# Crystals that contain lanthanum: mean nearest-neighbour distance and Young's modulus

The mean nearest-neighbour distance and Young's modulus given here for 14 crystals that contain lanthanum are computed values. They come from PET-MAD-S 1.6+D3(BJ) calculations carried out with UPET. Unlike the other columns, the mean atomic mass is not computed. It is fixed by the composition.

```
crystal	structure	mean nearest-neighbour distance (Å)	Young's modulus (GPa)	mean atomic mass (u)
KLaBrCl3	R3m	2.9311	29.9	61
La2CdNiO6	R3	2.0184	111.0	54
RbLaF4	R-3m	2.4388	65.1	50
Li2LaBiS4	C2/m	2.6831	58.9	61
KLaBr2Cl2	R3m	2.9707	28.2	68
KLaBr4	R-3m	3.0605	27.6	83
LaTeCl	P6_3mc	3.0166	48.5	101
KLaBr3Cl	R3m	3.0262	26.0	76
Li6La2SeC2S	Cm	2.3505	113.5	38
La2Br5Cl	Pm	3.0490	42.5	89
La2SeCl2F2	R-3m	2.6917	65.2	67
La6Ag2SiGeS14	P3	2.4727	80.5	67
CsLaNF	R3m	2.6447	66.7	76
La2BrCl5	Pm	2.9497	46.3	67
```

Of all crystals listed, Li6La2SeC2S has the highest Young's modulus (113.5 GPa). KLaBr3Cl has the lowest Young's modulus (26.0 GPa). The mean nearest-neighbour distance generally decreases with increasing Young's modulus. This holds for most, though not necessarily all, of the crystals. The trend does not hold for LaTeCl and KLaBrCl3. LaTeCl has a higher Young's modulus than KLaBrCl3 (48.5 GPa and 29.9 GPa). Its mean nearest-neighbour distance of 3.0166 Å is still larger than the 2.9311 Å of KLaBrCl3.

Calculations of this kind do not show whether all of these crystals can be made. Some of them exist only on paper.